We calculated the lattice parameter c and Young's modulus of 7 crystals with the wurtzite structure with vdW-DF-cx, using SIESTA. The results are summarized in the table.

| crystal | c (Å) | Young's modulus (GPa) |
|---|---|---|
| BN | 4.225 | 860 |
| AlN | 5.014 | 299 |
| SiC | 5.085 | 438 |
| GaN | 5.232 | 266 |
| ZnO | 5.246 | 98 |
| MgSe | 6.856 | 39 |
| InP | 6.891 | 77 |

- At 6.891 Å, the lattice parameter c of InP is the largest in the set. At the other end is BN, with 4.225 Å.
- As a rule, the Young's modulus is lower where the lattice parameter c is larger, though the trend is not strict.
- For SiC and AlN, the relation is reversed. The lattice parameter c of SiC is larger (5.085 Å against 5.014 Å), but its Young's modulus is higher (438 GPa against 299 GPa).